## Computed minimum optical phonon frequency and mean nearest-neighbour distance of selected crystals of space group P-6m2

The calculations used rev-vdW-DF2 as implemented in Quantum ESPRESSO 7.5. They were carried out for 8 crystals of space group P-6m2. The table gives the resulting minimum optical phonon frequency and mean nearest-neighbour distance. Unlike the other columns, the mean atomic mass is fixed by the formula.

| crystal | mean atomic mass (u) | min. optical phonon at Γ (cm⁻¹) | mean nearest-neighbour distance (Å) |
|---|---|---|---|
| B2SbN | 39 | -289.11 | 1.93 |
| B2AsN | 28 | -277.43 | 1.76 |
| GePbC2 | 76 | -274.49 | 2.04 |
| SnC | 65 | -184.33 | 2.08 |
| Ga2TeSe | 87 | 10.56 | 2.52 |
| WSeO | 93 | 16.41 | 2.31 |
| WTeSe | 130 | 22.56 | 2.65 |
| WMoTe2Se2 | 115 | 25.31 | 2.65 |

The mean nearest-neighbour distance and the mean atomic mass tend to rise together. This holds for most, though not necessarily all, entries. Compare SnC with GePbC2. SnC has the larger mean nearest-neighbour distance of the two, 2.08 Å against 2.04 Å. Its mean atomic mass is still lower, 65 u against 76 u. This pair is an exception.

In the table, a minus sign marks a frequency as imaginary. Any imaginary frequency means the structure is not stable as given.